## Computed volume per atom, longitudinal speed of sound and elastic constant C12 across crystals of four elements

We report the volume per atom, longitudinal speed of sound and elastic constant C12 of 10 crystals of four elements, calculated at the r2SCAN level with the unnamed code.

```
crystal,structure,volume per atom (Å³),longitudinal speed of sound (km/s),C12 (GPa)
MgCd5Se3S3,P3m1,26.6,4.0,44.06
Au2HgSiTe4,I-42m,31.0,3.1,44.34
MgCd3Se2S2,P3m1,26.4,4.1,46.02
LiRePb2O6,Fm-3m,12.4,4.2,89.56
Mg2ZnCdO4,P3m1,12.9,6.1,95.48
CuAgIrRu,P4mm,14.2,4.9,103.32
Al4Co2RhRu,I4/mmm,12.3,7.3,104.73
HfTaNb2C4,I-4m2,11.5,7.5,117.31
Mg2SiSnO6,R3,9.9,8.0,142.67
HfTi2CN2,I4/mmm,10.6,8.0,154.08
```

The longitudinal speed of sound and the volume per atom broadly move in opposite directions: where the longitudinal speed of sound is higher, the volume per atom is mostly smaller. An exception appears for Mg2ZnCdO4 and LiRePb2O6, where Mg2ZnCdO4 has the higher longitudinal speed of sound (6.1 km/s against 4.2 km/s) but a larger volume per atom (12.9 Å³ against 12.4 Å³). The 3 crystals that contain cadmium have a mean volume per atom of 22.0 Å³, compared with 14.6 Å³ for the rest.